## The mean nearest-neighbour distance and lattice parameter b of crystals of space group Pmmm that contain nitrogen

For 6 crystals of space group Pmmm that contain nitrogen, we calculated the mean nearest-neighbour distance and lattice parameter b with r2SCAN, using GPAW, and gathered the results in the table.

```json
[
  {"crystal": "YAl3N4", "mean nearest-neighbour distance (Å)": 2.07, "b (Å)": 4.444},
  {"crystal": "HfTi3C2N2", "mean nearest-neighbour distance (Å)": 2.15, "b (Å)": 4.348},
  {"crystal": "YScAl2N4", "mean nearest-neighbour distance (Å)": 2.18, "b (Å)": 4.463},
  {"crystal": "Zr5TiN6", "mean nearest-neighbour distance (Å)": 2.25, "b (Å)": 4.537},
  {"crystal": "YSc5N6", "mean nearest-neighbour distance (Å)": 2.25, "b (Å)": 4.582},
  {"crystal": "Zr2CN", "mean nearest-neighbour distance (Å)": 2.30, "b (Å)": 4.645}
]
```

Here mean nearest-neighbour distance and lattice parameter b go hand in hand. Where the mean nearest-neighbour distance is larger, the lattice parameter b is usually larger too. Not every crystal fits. HfTi3C2N2 has a mean nearest-neighbour distance of 2.15 Å and YAl3N4 one of 2.07 Å, so the mean nearest-neighbour distance of HfTi3C2N2 is larger. Yet the lattice parameter b of HfTi3C2N2 is smaller: 4.348 Å against 4.444 Å. No crystal in the table exceeds the mean nearest-neighbour distance of Zr2CN, at 2.30 Å, and none falls below that of YAl3N4, at 2.07 Å.